# Crystals of four elements compared by band gaps

Calculations with r2SCAN in GPAW give the band gaps shown here. The set holds 8 crystals of four elements. Each crystal structure was first relaxed with PBEsol, then used in these calculations. The formula fixes the mean atomic mass. It is not an output of the calculations.

| crystal | band gap (eV) | mean atomic mass (u) |
|---|---|---|
| MnZnCdTe3 (Imm2) | 1.0 | 103 |
| ZrPtSiP (P4/nmm) | 0.0 | 86 |
| Zn4TeSeS2 (Pm) | 1.2 | 67 |
| Mn4Co2SiSn (P-4m2) | 0.0 | 61 |
| Ga4InAsP4 (I-4) | 1.9 | 59 |
| Sr2HfTiO6 (I4/m) | 3.2 | 50 |
| CsTiTlH6 (P3m1) | 1.8 | 43 |
| ScZnInO4 (R3m) | 2.4 | 41 |

Crystals with a larger band gap mostly have a lower mean atomic mass. The trend is not strict. Not every crystal fits. MnZnCdTe3 has a larger band gap than Mn4Co2SiSn (1.0 eV against 0.0 eV), but a higher mean atomic mass (103 u against 61 u).